## Crystals of space group I4/mmm: density of states near the Fermi level, formation energy, mean nearest-neighbour distance and density

Using VASP with LDA, the density of states near the Fermi level, formation energy, mean nearest-neighbour distance and density were calculated for 6 crystals of space group I4/mmm, and the results are collected in the table below.

| crystal | DOS within 0.2 eV of the Fermi level (states/eV per atom) | formation energy (eV/atom) | mean nearest-neighbour distance (Å) | density (g/cm³) |
|---|---|---|---|---|
| TaGa3 | 0.2 | −0.24 | 2.646 | 10.8 |
| In4Au3 | 0.3 | −0.10 | 2.938 | 12.3 |
| SrAg2Sn2 | 0.3 | −0.41 | 2.881 | 7.5 |
| Hg5Te2S3 | 0.4 | −0.09 | 2.666 | 9.8 |
| Ti2NbN3 | 0.4 | −1.87 | 2.080 | 6.6 |
| PtRh3 | 1.4 | −0.02 | 2.680 | 15.4 |

There is a general tendency for the formation energy and the density to rise together, so a higher formation energy usually comes with a higher density. An exception is Hg5Te2S3: its formation energy is higher than that of TaGa3 (−0.09 eV/atom against −0.24 eV/atom), yet its density is lower (9.8 g/cm³ against 10.8 g/cm³). Looking at the formation energy, the two ends of the range are PtRh3 with −0.02 eV/atom and Ti2NbN3 with −1.87 eV/atom. It is common for LDA to give slightly too small volumes, and as a result slightly too high densities.